Band gap, ionisation energy and electron affinity for films that contain nitrogen

This table holds calculated band gap, ionisation energy and electron affinity for 14 films that contain nitrogen. The calculations used r2SCAN as implemented in VASP 6.6.1. Geometries come from an earlier relaxation with PBE.

```
crystal              crystal structure                    film  band gap (eV)  ionisation energy (eV)  electron affinity (eV)
YAl2N3(10-10)                    P-3m1                  13.4 Å          0.554                   2.243                   1.689
Sc2Al5Ga3N10(11-20)                  –  8 Å, Sc at the surface          2.672                   4.476                   1.804
ScAlN2(11-20)                     P3m1                  10.0 Å          2.598                   4.404                   1.806
SrMg2N2(11-20)                   P-3m1                   7.3 Å          1.026                   3.432                   2.407
Sc3Al2BN6(11-20)                     –   9 Å, B at the surface          1.112                   3.777                   2.666
YAl2InN4(11-20)                   P3m1                   8.5 Å          1.647                   4.497                   2.850
AlN(110)                   zinc blende                   9.3 Å          3.050                   5.902                   2.852
ScInN2(11-20)                     R-3m                   9.9 Å          0.636                   4.397                   3.762
GaN(10-10)                    wurtzite                   8.4 Å          1.835                   5.884                   4.050
NaNO2(010)                        Imm2                  11.0 Å          2.379                   6.601                   4.222
Ge15Sb2N18(0001)                     –  8 Å, Sb at the surface          0.882                   5.350                   4.468
GaInAsN(11-20)                    P3m1                   5.6 Å          0.371                   4.996                   4.625
Ge15P2N18(0001)                      –   8 Å, P at the surface          1.266                   5.998                   4.732
Ge3N4(0001)                     P6_3/m                   7.8 Å          1.022                   6.187                   5.165
```

In most cases, the ionisation energy is higher where the electron affinity is larger. Sc3Al2BN6(11-20) runs against this: its electron affinity is larger than that of Sc2Al5Ga3N10(11-20) (2.666 eV against 1.804 eV), yet its ionisation energy is lower (3.777 eV against 4.476 eV). Averaged over the 6 crystals that contain aluminium, the electron affinity is 2.278 eV. Averaged over the others, it is 4.179 eV. The largest electron affinity belongs to Ge3N4(0001), at 5.165 eV. The smallest electron affinity belongs to YAl2N3(10-10), at 1.689 eV.